A computational survey of distance to the site's neighbours, change in volume per atom and substitution energy in nickel-doped crystals that contain rhodium

I calculated the distance to the site's neighbours, change in volume per atom and substitution energy of 9 nickel-doped crystals that contain rhodium with PET-OMat-S in UPET 0.3.1 and list the results in the table below.

\begin{tabular}{lrrrrr}
\hline
crystal & crystal structure & defect & mean distance to neighbours (Å) & change in volume (\%) & substitution energy (eV) \\
\hline
CoRh & WC type & Ni-doped, cell of 36 atoms & 2.6280 & -0.002 & -0.008 \\
Cr3Rh & Pm-3n & Ni-doped, cell of 32 atoms & 2.5252 & -1.068 & 0.172 \\
Rh & fcc & Ni-doped, cell of 27 atoms & 2.6914 & -0.694 & 0.215 \\
CuRh2Si & Heusler & Ni-doped, cell of 32 atoms & 2.5333 & -0.099 & 0.268 \\
RhMo & R-3m & Ni-doped, −1\% biaxial strain in the (0001) plane, cell of 32 atoms & 2.7093 & -0.261 & 0.355 \\
MgRh6As4 & P-6m2 & Ni-doped, cell of 33 atoms & 2.4437 & -0.622 & 0.444 \\
Zr2Rh & I4/mcm & Ni-doped, cell of 24 atoms & 2.7661 & -1.109 & 0.633 \\
Al4CuRh & I422 & Ni-doped, cell of 24 atoms & 2.5199 & -1.630 & 0.861 \\
Li4RhH4 & I4/m & Ni-doped, cell of 36 atoms & 1.6643 & -1.923 & 1.103 \\
\hline
\end{tabular}

- Crystals with a higher substitution energy tend to have a smaller change in volume per atom.
- An exception is found for Ni-doped RhMo and Ni-doped Cr3Rh: the substitution energy of Ni-doped RhMo is higher (0.355 eV against 0.172 eV), yet its change in volume per atom is larger (-0.261 % against -1.068 %).
- Of all entries, Ni-doped CoRh has the largest change in volume per atom (-0.002 %) and Ni-doped Li4RhH4 the smallest (-1.923 %).

Here the defects carry no charge, and atoms removed or added are exchanged with the pure elements.